# Table of distance to the site's neighbours, change in volume per atom and substitution energy for bismuth-doped crystals

The distance to the site's neighbours, change in volume per atom and substitution energy given here for 9 bismuth-doped crystals are results of r2SCAN calculations run in the unnamed plane-wave code.

| crystal | crystal structure | defect | mean distance to neighbours (Å) | change in volume (%) | substitution energy (eV) |
|---|---|---|---|---|---|
| ScInTe2 | R3m | Bi-doped, cell of 28 atoms | 3.032 | −0.287 | 1.628 |
| Mg4TeS3 | Pm | Bi-doped, cell of 32 atoms | 2.839 | 0.263 | 2.658 |
| Zn2Sn2Sb3As | C2 | Bi-doped, cell of 32 atoms | 2.822 | 0.647 | 0.326 |
| ZnSnAs2 | I-42d | Bi-doped, cell of 32 atoms | 2.782 | 1.269 | 1.173 |
| TaAs | I4_1md | Bi-doped, cell of 36 atoms | 2.753 | 1.724 | 3.131 |
| CdGeAs2 | I-42d | Bi-doped, cell of 40 atoms | 2.762 | 2.433 | 1.238 |
| Mg7ZnS8 | Cmmm | Bi-doped, cell of 48 atoms | 2.724 | 2.660 | 4.893 |
| MgO2 | Pa-3 | Bi-doped, cell of 48 atoms | 2.344 | 3.948 | 5.322 |
| GeO2 | Pbcn | Bi-doped, cell of 24 atoms | 2.153 | 7.463 | 4.310 |

The values of substitution energy span from 5.322 eV for Bi-doped MgO2 down to 0.326 eV for Bi-doped Zn2Sn2Sb3As. The substitution energy tends to fall as the distance to the site's neighbours rises across the table. The tendency does not hold for Bi-doped ScInTe2 and Bi-doped Zn2Sn2Sb3As. Although Bi-doped ScInTe2 has a larger distance to the site's neighbours, 3.032 Å against 2.822 Å, its substitution energy of 1.628 eV is higher than the 0.326 eV of Bi-doped Zn2Sn2Sb3As. For the 3 crystals that contain magnesium, the mean substitution energy is 4.291 eV, against 1.968 eV for the rest. With a distance to the site's neighbours of 2.839 Å, Bi-doped Mg4TeS3 is close to Bi-doped Zn2Sn2Sb3As at 2.822 Å. The substitution energy of Bi-doped Mg4TeS3, 2.658 eV, differs clearly from the 0.326 eV of Bi-doped Zn2Sn2Sb3As.